Table of formation energies for crystals with the half-Heusler structure that contain antimony

This file holds formation energies for 10 crystals with the half-Heusler structure that contain antimony. The values come from RPA@r2SCAN calculations run in VASP 6.6.1. Structure relaxation was done with r2SCAN prior to the calculations listed here. Unlike the other values, the mean atomic mass does not come from the calculations. It is fixed by the formula.

```
crystal  formation energy (eV/atom)  mean atomic mass (u)
HfIrSb                        −0.97                164.16
TaRuSb                        −0.44                134.59
HfRhSb                        −1.01                134.39
TiIrSb                        −0.85                120.62
NbRuSb                        −0.49                105.25
NiSnSb                        −0.10                 99.72
InNiSb                        −0.20                 98.42
ScPdSb                        −1.13                 91.05
NaSrSb                        −0.95                 77.46
MgNiSb                        −0.45                 68.25
```

The formation energy does not follow the mean atomic mass in any clear way in these data. The formation energy is highest for NiSnSb and lowest for ScPdSb. The values are −0.10 eV/atom and −1.13 eV/atom.

Mean formation energy: −0.25 eV/atom for the 3 crystals that contain nickel, −0.83 eV/atom for the others. A similar mean atomic mass does not mean a similar formation energy. TaRuSb and HfRhSb have 134.59 u and 134.39 u, but −0.44 eV/atom and −1.01 eV/atom.